### Films with (11-20) faces that contain carbon: mean nearest-neighbour distance and surface energy

Here are mean nearest-neighbour distance and surface energy for 16 films with (11-20) faces that contain carbon. Every value was calculated with PET-OMat-S, using UPET.

| crystal | crystal structure | film | mean nearest-neighbour distance (Å) | surface energy (J/m²) |
|---|---|---|---|---|
| CdSiTeC(11-20) | R3m | 5.8 Å | 2.07 | 0.41 |
| Si4C(11-20) | R3m | 3.5 Å | 2.06 | 0.66 |
| Si3C(11-20) | R3m | 6.6 Å | 1.99 | 0.92 |
| Si7C(11-20) | R3m | 5.5 Å | 2.18 | 1.03 |
| Zr2AlC(11-20) | P6_3/mmc | 8.2 Å | 2.32 | 1.76 |
| Ti2CS(11-20) | P6_3/mmc | 6.3 Å | 2.16 | 2.16 |
| NbCrAlC(11-20) | P-6m2 | 6.0 Å | 2.15 | 2.37 |
| TiCrC2(11-20) | R-3m | 8.8 Å | 1.98 | 2.49 |
| ZrTaCN(11-20) | R3m | 8.0 Å | 2.14 | 2.54 |
| HfMoC(11-20) | P3m1 | 4.7 Å | 2.08 | 2.55 |
| NbVC2(11-20) | P-6m2 | 9.1 Å | 1.98 | 2.75 |
| Hf2CN(11-20) | R-3m | 6.4 Å | 2.12 | 2.85 |
| Nb2C(11-20) | CdI2 type | 12.5 Å | 2.16 | 2.88 |
| ZrWC2(11-20) | P-6m2 | 4.6 Å | 2.05 | 2.94 |
| ZrTaC2(11-20) | R-3m | 4.8 Å | 2.19 | 3.21 |
| Ta2C(11-20) | CdI2 type | 4.6 Å | 2.11 | 3.28 |

Surface energy and mean nearest-neighbour distance show no clear relation here.